The following table gives the mean nearest-neighbour distance and surface energy of 19 films with (11-20) faces. Every value in it was calculated with PET-OMat-S in UPET 0.3.1.

| crystal | crystal structure | film | mean nearest-neighbour distance (Å) | surface energy (J/m²) |
|---|---|---|---|---|
| CaMg(11-20) | R-3m | 3.7 Å | 3.35 | 0.50 |
| InAu2BiSb2(11-20) | R3m | 9.3 Å | 2.80 | 0.35 |
| YAuGe(11-20) | P6_3mc | 6.7 Å | 2.76 | 1.14 |
| Ga4InSb5(11-20) | R3m | 8.8 Å | 2.70 | 0.40 |
| TaNbMo3(11-20) | R3m | 6.8 Å | 2.68 | 2.67 |
| GaIn4As3P2(11-20) | R3m | 8.4 Å | 2.56 | 0.44 |
| Al3Ni(11-20) | R-3m | 4.2 Å | 2.52 | 1.27 |
| AlGaInAs3(11-20) | P3m1 | 8.2 Å | 2.50 | 0.52 |
| Cu3Au(11-20) | R-3m | 4.0 Å | 2.50 | 1.32 |
| SiGe2Pb(11-20) | R3m | 4.2 Å | 2.49 | 0.53 |
| Al2SbP(11-20) | P3m1 | 18.4 Å | 2.45 | 0.41 |
| Ga3As2P(11-20) | P3m1 | 9.9 Å | 2.42 | 0.58 |
| MoP(11-20) | WC type | 8.1 Å | 2.42 | 2.30 |
| CoNiSi2Ge2(11-20) | R-3m | 5.8 Å | 2.34 | 1.19 |
| Nb2C(11-20) | CdI2 type | 7.8 Å | 2.13 | 2.87 |
| MoC(11-20) | WC type | 7.3 Å | 2.11 | 3.45 |
| Mg3ZnO4(11-20) | R-3m | 7.6 Å | 2.06 | 1.95 |
| Ti2CN(11-20) | R-3m | 7.6 Å | 2.06 | 3.04 |
| TiCrC2(11-20) | R-3m | 8.8 Å | 1.98 | 2.49 |

The surface energy ranges from 0.35 J/m² for InAu2BiSb2(11-20) up to 3.45 J/m² for MoC(11-20). As a rough rule, the higher the surface energy, the smaller the mean nearest-neighbour distance, with some exceptions. I would point to TaNbMo3(11-20) and Ga3As2P(11-20) as a case that goes against this. Although TaNbMo3(11-20) has the higher surface energy (2.67 J/m², compared with 0.58 J/m²), its mean nearest-neighbour distance (2.68 Å) is larger than that of Ga3As2P(11-20) (2.42 Å). Likewise, YAuGe(11-20) has a higher surface energy than Al2SbP(11-20), at 1.14 J/m² compared with 0.41 J/m², while its mean nearest-neighbour distance, 2.76 Å, is larger than that of Al2SbP(11-20), which is 2.45 Å. If I average the surface energy over the 4 crystals that contain carbon, I get 2.96 J/m². For the rest the mean is 1.04 J/m².